Below are the outward shift of the neighbours, defect formation energy and maximum shift of a host atom of 8 point defects in crystals that contain indium. All values were calculated with r2SCAN in VASP 6.6.1.

| crystal | crystal structure | defect | mean outward shift of neighbours (Å) | defect formation energy (eV) | max. shift of a host atom (Å) |
|---|---|---|---|---|---|
| InN | zinc blende | In vacancy, cell of 31 atoms | 0.242 | 6.157 | 0.242 |
| In6As5P | Cm | P-on-As antisite (site 1 of 5), cell of 24 atoms | -0.056 | 0.078 | 0.071 |
| ScAlInN3 | P3m1 | N vacancy (next to 3 In and 1 Sc), cell of 47 atoms | -0.095 | 1.977 | 0.114 |
| GaInP2 | P3m1 | P-on-In antisite, cell of 36 atoms | -0.101 | 2.140 | 0.255 |
| In4As3P | R3m | In vacancy (site 3 of 4), cell of 31 atoms | -0.133 | 4.398 | 0.370 |
| ScInSi2O7 | C2 | O vacancy (site 4 of 4), cell of 32 atoms | -0.163 | 5.797 | 0.308 |
| In5As2P3 | Imm2 | P vacancy (site 2 of 2), cell of 29 atoms | -0.247 | 2.897 | 0.345 |
| In4Sb2AsP | R3m | As vacancy, cell of 31 atoms | -0.260 | 2.492 | 0.927 |

Crystals with a larger outward shift of the neighbours mostly have a smaller maximum shift of a host atom. The tendency does not hold for the In vacancy in InN and the P-on-As antisite in In6As5P. Although the outward shift of the neighbours of the In vacancy in InN is larger (0.242 Å against -0.056 Å), its maximum shift of a host atom is larger (0.242 Å against 0.071 Å).

The defects are neutral, and their energies are given for atoms exchanged with the pure elements.